## Net spin moment per atom and band gap of crystals that contain tellurium

For 7 crystals that contain tellurium, I computed the net spin moment per atom and band gap with VASP at the HSEsol level, and the results are collected in the following table. The geometry of each crystal comes from a prior relaxation with PBE. I obtained the mean atomic mass from the formula, not from the calculations.

```
crystal    structure  mean atomic mass (u)  net moment per atom (μB)  band gap (eV)
ZrCrAgTe4       P2/m                   109                      0.42           0.00
CsCrP2Te7         C2                   104                      0.27           0.78
MgMnTe2       Pmn2_1                    84                      1.25           2.28
MnAl2Te4       I-42m                    88                      0.00           1.87
CrTe       rock salt                    90                      2.00           0.00
CrTe       NiAs type                    90                      2.00           0.00
MgMn2Te3       P-3m1                    86                      0.00           1.56
```

Where one crystal has a higher mean atomic mass than another, its band gap is in most cases smaller. The tendency does not hold for CsCrP2Te7 and CrTe (rock salt). The mean atomic mass is 104 u for CsCrP2Te7 and 90 u for CrTe (rock salt), so it is higher for CsCrP2Te7, whereas the band gap of CsCrP2Te7 (0.78 eV) is larger than that of CrTe (rock salt) (0.00 eV). Taking the 4 crystals that contain chromium as a group, I obtain a mean band gap of 0.20 eV, against 1.90 eV for all other entries.